Minimum optical phonon frequency and maximum zone-centre phonon frequency without LO shift of crystals that contain molybdenum

UPET calculations with PET-OMat-S supplied the minimum optical phonon frequency and maximum zone-centre phonon frequency without LO shift of the 8 crystals that contain molybdenum tabulated below.

| crystal | min. optical phonon at Γ (cm⁻¹) | max. phonon at Γ, no LO shift (cm⁻¹) |
|---|---|---|
| Li12ReMoN8 (P-4m2) | 144.2 | 847.98 |
| ZrWMoN3 (Imm2) | -306.8 | 810.04 |
| CrMoCN (R3m) | 188.9 | 677.15 |
| NbMo3N4 (P2/m) | -118.1 | 584.19 |
| ZrMo5N6 (P-3m1) | -206.6 | 523.65 |
| WMoSi4 (C2/m) | 153.8 | 427.93 |
| Mo3P2 (P4/mbm) | -83.3 | 394.82 |
| Nb2V3Mo3 (Pmm2) | 90.8 | 287.96 |

In this set, the maximum zone-centre phonon frequency without LO shift does not follow the minimum optical phonon frequency in any recognizable way.

Negative entries in this table of phonon frequencies stand for imaginary frequencies, and an imaginary frequency means the structure is not stable as given. As with all calculations of this kind, the results do not show whether each crystal can be made, and some exist only on paper.